# Computed substitution energy and change in volume per atom of indium-doped crystals that contain nitrogen

For 13 indium-doped crystals that contain nitrogen, the substitution energy and change in volume per atom were computed with PBEsol in VASP 6.6.1. The table shows them.

| crystal | crystal structure | defect | substitution energy (eV) | change in volume (%) |
|---|---|---|---|---|
| HgSiN2 | R3m | In-doped, cell of 28 atoms | 1.2 | 3.1 |
| NbMoN2 | P-3m1 | In-doped, cell of 32 atoms | 2.1 | 1.7 |
| Sc2AgGeN4 | P-6m2 | In-doped, cell of 32 atoms | 4.1 | 0.9 |
| AlN | wurtzite | In-doped, cell of 36 atoms | 3.5 | 2.3 |
| AlGaAsN | R3m | In-doped, cell of 28 atoms | 0.7 | 2.6 |
| Si3Sn3N8 | P-6 | In-doped, cell of 28 atoms | 4.6 | 4.1 |
| TiMoN2 | P3m1 | In-doped, cell of 32 atoms | 3.8 | 2.0 |
| Ga2CdGeN4 | I-4 | In-doped, +1.5% biaxial strain in the (001) plane, cell of 32 atoms | 0.2 | 0.7 |
| GaAl3N4 | P3m1 | In-doped, cell of 32 atoms | 1.9 | 2.2 |
| Hf3N4 | Fd-3m | In-doped, cell of 28 atoms | 5.3 | 0.8 |
| WMoN2 | P3m1 | In-doped, cell of 32 atoms | 3.4 | 1.3 |
| WN | P6_3mc | In-doped, cell of 32 atoms | 3.5 | 1.5 |
| Ti2AlN | P6_3/mmc | In-doped, cell of 32 atoms | 0.4 | 1.1 |

In this table the change in volume per atom and the substitution energy show no clear relation. In-doped Si3Sn3N8 has the largest change in volume per atom in the table (4.1 %). The smallest change in volume per atom belongs to In-doped Ga2CdGeN4 (0.7 %).